Results for the density, formation energy and maximum atomic spin moment of crystals that contain carbon

Calculations with PBE in VASP gave the density, formation energy and maximum atomic spin moment for 6 crystals that contain carbon, which are tabulated below.

```
crystal             density (g/cm³)  formation energy (eV/atom)  max. spin moment of an atom (μB)
CoIr3C (P4/mmm)              16.921                        0.48                             1.542
Ti4W3MoC4N4 (P3m1)            9.490                       −0.68                             0.593
Zr4Cr2C3N3 (P4mm)             6.508                       −0.87                             2.480
SrFeCO2 (P4/mmm)              5.196                       −0.80                             2.103
BaV2C2 (P4mm)                 4.817                       −0.12                             0.272
CaCoCO2 (P4/mmm)              4.269                       −0.64                             0.318
```

The data showed a general tendency for the maximum atomic spin moment to be smaller where the formation energy was higher. The comparison of CoIr3C with CaCoCO2 ran counter to this: a formation energy of 0.48 eV/atom against −0.64 eV/atom came with a maximum atomic spin moment of 1.542 μB against 0.318 μB, so the maximum atomic spin moment of CoIr3C was larger. Of the crystals listed, CoIr3C had the highest formation energy (0.48 eV/atom) and Zr4Cr2C3N3 the lowest (−0.87 eV/atom).